What follows is a table of volume per atom and density for 11 crystals that contain molybdenum, computed with PBE+D3(BJ) in VASP 6.6.1. The mean atomic mass is not a result of the calculations. It follows directly from the formula.

| crystal | volume per atom (Å³) | density (g/cm³) | mean atomic mass (u) |
|---|---|---|---|
| Mo4Te3Se2S3 (Pm) | 20.549 | 6.87 | 85.06 |
| TaMoTe2S2 (P3m1) | 21.203 | 7.78 | 99.37 |
| ReMo3Se4S4 (Pm) | 18.363 | 6.92 | 76.52 |
| TiMoTeSe3 (P3m1) | 21.317 | 6.60 | 84.72 |
| W3MoSe4S4 (P-6m2) | 18.555 | 8.14 | 90.97 |
| WMoP2Br2 (P-6m2) | 17.956 | 7.73 | 83.59 |
| Nb2Mo2Se5S3 (P3m1) | 19.498 | 6.17 | 72.40 |
| WMoN2Cl2 (P-6m2) | 13.599 | 7.71 | 63.12 |
| VMoS4 (P-3m1) | 16.852 | 4.52 | 45.86 |
| Mo3SeS5 (Cm) | 17.593 | 5.53 | 58.57 |
| TaReMo2S8 (P-6m2) | 17.615 | 6.41 | 67.96 |

- Of the crystals in the table, TiMoTeSe3 has the largest volume per atom (21.317 Å³) and WMoN2Cl2 the smallest volume per atom (13.599 Å³).
- As a rough guide, the crystals whose mean atomic mass is higher are mostly also the ones whose volume per atom is larger.
- An example that does not fit is W3MoSe4S4, whose mean atomic mass of 90.97 u is higher than the 84.72 u of TiMoTeSe3, while its volume per atom, at 18.555 Å³, is smaller than the 21.317 Å³ of TiMoTeSe3.
- A further case is WMoP2Br2 compared with Nb2Mo2Se5S3. Its mean atomic mass is higher, 83.59 u rather than 72.40 u, while its volume per atom is smaller, 17.956 Å³ rather than 19.498 Å³.